Below are formation energy and mean nearest-neighbour distance for 15 crystals that contain antimony. These are calculated values, obtained with rev-vdW-DF2 in CP2K. The mean atomic mass needs no calculation. It is fixed by the formula.

| crystal | formation energy (eV/atom) | mean atomic mass (u) | mean nearest-neighbour distance (Å) |
|---|---|---|---|
| Mg2SbN3 (Cmc2_1) | -0.3951 | 35.4 | 2.044 |
| InBSbN (P3m1) | 0.1417 | 65.3 | 1.912 |
| ScGe2SbSe5 (P3m1) | -0.6854 | 78.5 | 2.761 |
| AlGa2Sb2As (C222_1) | -0.2236 | 80.8 | 2.575 |
| In3GeSbSe7 (P3m1) | -0.4135 | 91.0 | 2.776 |
| ScSbTe2Se (Cm) | -0.7324 | 100.2 | 2.854 |
| Ga2InSb3 (Imm2) | -0.1049 | 103.3 | 2.721 |
| ScGeSbTe4 (R3m) | -0.3729 | 107.1 | 2.951 |
| Ge2SbAsTe5 (P3m1) | -0.1125 | 108.9 | 2.996 |
| AlIn4Sb5 (R3m) | -0.0957 | 109.5 | 2.819 |
| InGe2SbTe5 (Cm) | -0.1137 | 113.3 | 2.863 |
| Ge2SnSb2Te6 (R3m) | -0.1457 | 115.7 | 2.994 |
| GeSb2Te4 (R3m) | -0.1221 | 118.1 | 3.024 |
| GeSb2Te4 (I-4m2) | 0.0009 | 118.1 | 3.045 |
| SnSb2Te4 (R-3m) | -0.1802 | 124.7 | 3.123 |

Of all crystals listed, SnSb2Te4 has the largest mean nearest-neighbour distance (3.123 Å) and InBSbN the smallest (1.912 Å). A higher mean atomic mass tends to go with a larger mean nearest-neighbour distance. This is a tendency, not a strict rule. Compare Ga2InSb3 with In3GeSbSe7. The mean atomic mass is 103.3 u for Ga2InSb3 and 91.0 u for In3GeSbSe7. The mean nearest-neighbour distance is 2.721 Å for Ga2InSb3 and 2.776 Å for In3GeSbSe7, so Ga2InSb3 has the smaller mean nearest-neighbour distance despite its higher mean atomic mass.